Sheets that contain tellurium: mean nearest-neighbour distance, energy above the bulk and layer spacing

This table covers 12 sheets that contain tellurium. It shows the mean nearest-neighbour distance, energy above the bulk and layer spacing of each. The values were computed with PET-OMAD-S+D3(BJ), using UPET 0.3.1.

| crystal | form | mean nearest-neighbour distance (Å) | energy above the bulk (J/m²) | layer spacing (Å) |
|---|---|---|---|---|
| TaIrTe4 | 2 layers | 2.689 | 1.01 | 6.3145 |
| BiAsTe2Se | 3 layers | 2.880 | 0.78 | 9.4794 |
| MoTeSe | 4 layers | 2.572 | 1.04 | 6.4066 |
| SbAsTe2Se | 3 layers | 2.852 | 0.77 | 9.3928 |
| WTeSe | 4 layers | 2.582 | 1.07 | 6.4519 |
| Mo5Te3Se7 | 2 layers | 2.541 | 0.91 | 6.3961 |
| ScSbTeSe2 | 2 layers | 2.762 | 0.98 | 9.4599 |
| BiSbTe2S | 3 layers | 2.902 | 0.92 | 9.5276 |
| WMoTeSe3 | 2 layers | 2.540 | 0.94 | 6.4193 |
| Sb2TeSe2 | 3 layers | 2.878 | 0.74 | 9.3972 |
| Bi4Te3S3 | 2 layers | 2.826 | 0.59 | 9.8734 |
| BiSbTeSe2 | 3 layers | 2.870 | 0.71 | 9.3672 |

The layer spacing mostly grows with the mean nearest-neighbour distance. A few crystals may break this pattern. TaIrTe4 and WMoTeSe3 go against this tendency. TaIrTe4 has the larger mean nearest-neighbour distance, 2.689 Å against 2.540 Å. Yet its layer spacing is smaller, 6.3145 Å against 6.4193 Å.